Computed surface energy and mean nearest-neighbour distance of films with (11-20) faces

We calculated the surface energy and mean nearest-neighbour distance of 17 films with (11-20) faces with MACE-MPA-0+D3(BJ) in MACE 0.3.16, and the table collects the results.

| crystal | crystal structure | film | surface energy (J/m²) | mean nearest-neighbour distance (Å) |
|---|---|---|---|---|
| TiSiC2(11-20) | P3m1 | 4.9 Å | 2.5 | 1.8481 |
| ScInN2(11-20) | R-3m | 4.9 Å | 2.4 | 2.2187 |
| GaAlN2(11-20) | P3m1 | 9.4 Å | 2.2 | 1.8703 |
| HfTiSi2C4(11-20) | P3m1 | 6.5 Å | 1.7 | 1.8730 |
| ZnGeN2(11-20) | R3m | 8.0 Å | 1.4 | 1.8616 |
| ZnSiN2(11-20) | P3m1 | 9.2 Å | 1.4 | 1.7693 |
| LiTaO3(11-20) | R3c | 5.2 Å | 1.3 | 1.8821 |
| InGaZnO4(11-20) | R3m | 6.6 Å | 1.3 | 1.9610 |
| MgZnCdO3(11-20) | P3m1 | 8.4 Å | 1.2 | 1.9791 |
| InCuO2(11-20) | P6_3/mmc | 6.6 Å | 1.1 | 1.9132 |
| BeSnAs2(11-20) | R3m | 4.0 Å | 0.8 | 2.3336 |
| TiO2(11-20) | P6_222 | 12.4 Å | 0.8 | 1.8317 |
| AlInAs2(11-20) | R3m | 4.2 Å | 0.7 | 2.4780 |
| In2AsP(11-20) | P3m1 | 6.4 Å | 0.7 | 2.5575 |
| ZnS(11-20) | R3m | 3.8 Å | 0.6 | 2.2671 |
| MgZnTe2(11-20) | R3m | 11.0 Å | 0.4 | 2.6634 |
| ZnTe(11-20) | wurtzite | 6.5 Å | 0.4 | 2.6095 |

The surface energy and the mean nearest-neighbour distance tend to move in opposite directions: a higher surface energy usually means a smaller mean nearest-neighbour distance. The tendency does not hold for ScInN2(11-20) and TiO2(11-20). Although ScInN2(11-20) has the higher surface energy, 2.4 J/m² compared with 0.8 J/m², its mean nearest-neighbour distance of 2.2187 Å is larger than the 1.8317 Å of TiO2(11-20). Of the crystals listed, 4 contain nitrogen. Their mean surface energy is 1.9 J/m², compared with 1.0 J/m² for the others.